### Table of crystals that contain vanadium with Young's modulus, density, volume per atom and bulk modulus

We calculate Young's modulus, density, volume per atom and bulk modulus for 7 crystals that contain vanadium with PET-OMAD-S, running UPET, and list the results below.

```
crystal,Young's modulus (GPa),density (g/cm³),volume per atom (Å³),bulk modulus (GPa)
V2O5 (Pmmn),66.9,3.4,12.8,49
V4AgBiO12 (P-1),63.4,4.4,14.9,42
V2AgBiO7 (C2),56.1,5.4,14.8,55
V2C (CdI2 type),235.4,6.0,10.6,218
Nb2V2CN3 (P4mm),334.3,7.3,9.7,293
ZrTaV4 (Cm),64.2,8.6,15.2,150
VW3 (Fm-3m),265.5,16.6,15.0,266
```

- The density is highest for VW3 (16.6 g/cm³) and lowest for V2O5 (3.4 g/cm³).
- The table shows the bulk modulus mostly following the density: higher density, higher bulk modulus.
- Not every pair follows the pattern. For V4AgBiO12 and V2O5, the densities are 4.4 g/cm³ and 3.4 g/cm³, so V4AgBiO12 has the higher density, yet the bulk moduli are 42 GPa and 49 GPa, and the bulk modulus of V4AgBiO12 is the lower one.
- Averaged over the 3 crystals that contain oxygen, the density is 4.4 g/cm³, against 9.6 g/cm³ for the rest.